### Table of layer spacing and electron affinity for sheets that contain gallium

Using VASP 6.6.1, the layer spacing and electron affinity of the 8 sheets that contain gallium collected in this table were computed with PBE+D3(BJ).

```
crystal,form,layer spacing (Å),electron affinity (eV)
GaSBr,2 layers,7.7374,4.93
GaSe,3 layers,7.9325,4.04
Ga2TeSe,4 layers,8.0863,4.01
GaIn2Se2S,2 layers,8.1533,4.66
Ga4TeSe3,2 layers,8.2412,4.17
GaS,"parallel, S over S",8.3016,3.79
GaTe,4 layers,8.3728,4.23
GaGeTe,2 layers,11.5450,4.14
```

The smallest layer spacing is found for GaSBr (7.7374 Å), the largest layer spacing for GaGeTe (11.5450 Å). Comparing the electron affinity with the layer spacing across the table reveals no systematic trend.